For this exercise we take 14 crystals that contain oxygen and tabulate their mean nearest-neighbour distance, transverse speed of sound and density, values that were calculated with SevenNet-l3i5 using SevenNet 0.13.0.

```
crystal	structure	mean nearest-neighbour distance (Å)	transverse speed of sound (km/s)	density (g/cm³)
Hf2Sn3O10	R-3m	2.187	2.55	8.58
NbAlO4	I4_1/a	1.835	2.78	5.08
Co3NiO6	R3	1.888	2.88	6.03
LuGaIn2O6	R3	2.079	2.92	7.57
ScGaCu2O4	P-6m2	1.907	3.00	5.21
MgTiSnO5	Cmc2_1	1.964	3.66	4.46
LuNbSiGeO8	I-4m2	1.774	3.80	5.95
Mg2Ge3O8	P6_3mc	1.935	3.83	4.71
BaSrZr2O6	P4/mmm	2.278	3.94	5.54
Mg4Zn3O7	R-3m	2.140	4.01	4.86
BaTiO3	cubic perovskite	2.184	4.09	5.90
NbAlO4	P2_12_12	1.944	4.30	4.82
Mg3ZnO4	R-3m	2.128	4.36	4.29
ScAl2GaO6	R32	1.932	4.66	4.46
```

There is a general tendency for the transverse speed of sound to be lower in crystals whose density is higher, even if not every pair follows it. One exception is BaTiO3 compared with MgTiSnO5. Its density of 5.90 g/cm³ exceeds the 4.46 g/cm³ of MgTiSnO5, while its transverse speed of sound of 4.09 km/s is higher than the 3.66 km/s of MgTiSnO5. The same kind of reversal occurs for LuNbSiGeO8 relative to NbAlO4 (I4_1/a). Here LuNbSiGeO8 is the crystal with the higher density, 5.95 g/cm³ as opposed to 5.08 g/cm³, while its transverse speed of sound turns out to be higher than that of NbAlO4 (I4_1/a) (3.80 km/s against 2.78 km/s). Compare Co3NiO6 and LuNbSiGeO8. Their density is almost equal (6.03 g/cm³ and 5.95 g/cm³), while the transverse speed of sound is 2.88 km/s for the first and 3.80 km/s for the second. Of all the crystals in the table, ScAl2GaO6 has the highest transverse speed of sound, 4.66 km/s, and Hf2Sn3O10 the lowest, 2.55 km/s.